### Crystals that contain lithium and their calculated formation energies

Below are calculated values of the formation energies for 8 crystals that contain lithium, obtained with PBEsol in SIESTA 5.4.2. The mean atomic mass is not a result of the calculations but follows directly from the formula. Whether every one of these crystals can actually be made is not something these calculations show, and some are known only on paper.

\begin{tabular}{lrr}
\hline
crystal & mean atomic mass (u) & formation energy (eV/atom) \\
\hline
LiPt5 (P6/mmm) & 164 & 0.03 \\
LiInSn (half-Heusler) & 80 & -0.24 \\
Li4AlAu2Pb (R3m) & 82 & -0.46 \\
Li4Au2SiSn (R3m) & 71 & -0.51 \\
LiInTe2 (P3m1) & 94 & -0.51 \\
Li2La2GaSi2 (Cmc2\_1) & 60 & -0.59 \\
Li5ZrAs2N (P4/mmm) & 32 & -0.86 \\
Li4NF (R-3m) & 10 & -1.31 \\
\hline
\end{tabular}

There is a general tendency for the formation energy to be higher where the mean atomic mass is higher. A counterexample is LiInTe2, whose mean atomic mass (94 u) is higher than that of LiInSn (80 u) but whose formation energy (-0.51 eV/atom) is lower than the value for LiInSn (-0.24 eV/atom). At one end of the range sits LiPt5, whose formation energy is 0.03 eV/atom, and at the other end sits Li4NF, with -1.31 eV/atom.